## Calculated band gaps of crystals that contain phosphorus

Scope: 8 crystals that contain phosphorus. Quantities: band gaps. Method: PBEsol, run in Elk. Structures: relaxed in advance with PBE, not with the method used for these values. The mean atomic mass is given for reference. It comes from the formula, not from the calculations.

| crystal | mean atomic mass (u) | band gap (eV) |
|---|---|---|
| Sc2BeP2Te (P-6m2) | 48 | 0.354 |
| GaP (wurtzite) | 50 | 1.196 |
| NbP (I4_1md) | 62 | 0.000 |
| AlGaSbP (Pmm2) | 62 | 0.171 |
| Ga2SbP (P-4m2) | 73 | 0.000 |
| In2AsP (P3m1) | 84 | 0.000 |
| BeBi3PS4 (P-43m) | 88 | 0.476 |
| OsAsP (Pmn2_1) | 99 | 0.712 |

For these crystals, the band gap is not a useful indicator of the mean atomic mass.

Band gaps calculated with PBEsol are usually smaller than measured ones.